The table below lists mean nearest-neighbour distance, elastic constant C12, density and elastic constant C11 for 20 crystals that contain aluminium, all calculated with PBEsol in the unnamed plane-wave code.

| crystal | structure | mean nearest-neighbour distance (Å) | C12 (GPa) | density (g/cm³) | C11 (GPa) |
|---|---|---|---|---|---|
| MgAl | R-3m | 2.989 | 40 | 2.228 | 85.2 |
| AlGa2 | fluorite | 2.659 | 57 | 4.773 | 61.7 |
| Li2TiAl | Heusler | 2.659 | 45 | 2.546 | 95.5 |
| TaAlRu2 | Heusler | 2.652 | 161 | 11.862 | 460.1 |
| Ti2Al2Cu2PdPt | P-4m2 | 2.629 | 79 | 8.529 | 269.5 |
| Ti2Al2Cu2PtRh | P-4m2 | 2.615 | 93 | 8.599 | 276.2 |
| Al2RhRu | P4/mmm | 2.565 | 131 | 8.154 | 380.9 |
| Al2InBiAs2 | P3m1 | 2.564 | 33 | 5.363 | 76.9 |
| Al3Mo4 | P6/mmm | 2.547 | 130 | 7.516 | 344.4 |
| Al2CuAsTe2 | I-4m2 | 2.506 | 31 | 4.870 | 108.1 |
| Zr3HfAl2C2 | P3m1 | 2.454 | 68 | 6.542 | 281.2 |
| Al6CoNiCu2 | P3m1 | 2.416 | 88 | 4.862 | 244.9 |
| ZrAlSiC | P4/mmm | 2.401 | 186 | 4.255 | 228.5 |
| Al6GaBAs8 | P3m1 | 2.380 | 52 | 4.028 | 128.0 |
| YAlN2 | P4/mmm | 2.277 | 77 | 5.004 | 376.4 |
| Ti3AlC | Pm-3m | 2.242 | 72 | 4.271 | 346.9 |
| ZrHfAlN3 | I4mm | 2.107 | 143 | 8.727 | 520.3 |
| ScAl2GaO6 | R3 | 1.912 | 174 | 4.594 | 388.8 |
| GaAlN2 | P3m1 | 1.909 | 132 | 4.739 | 361.2 |
| TaAlO4 | I4_1/amd | 1.779 | 110 | 7.118 | 486.8 |

In most cases the crystal with the higher elastic constant C12 also has the higher elastic constant C11. Compare ZrAlSiC with YAlN2: elastic constant C12 is 186 GPa and 77 GPa, elastic constant C11 is 228.5 GPa and 376.4 GPa. So ZrAlSiC has the higher elastic constant C12 but the lower elastic constant C11. AlGa2 also goes against the trend when compared with Al2CuAsTe2. It has the higher elastic constant C12, 57 GPa to 31 GPa, and still its elastic constant C11 of 61.7 GPa is lower than the 108.1 GPa found for Al2CuAsTe2. The 3 crystals that contain arsenic have a mean elastic constant C12 of 39 GPa. For the others the mean is 105 GPa.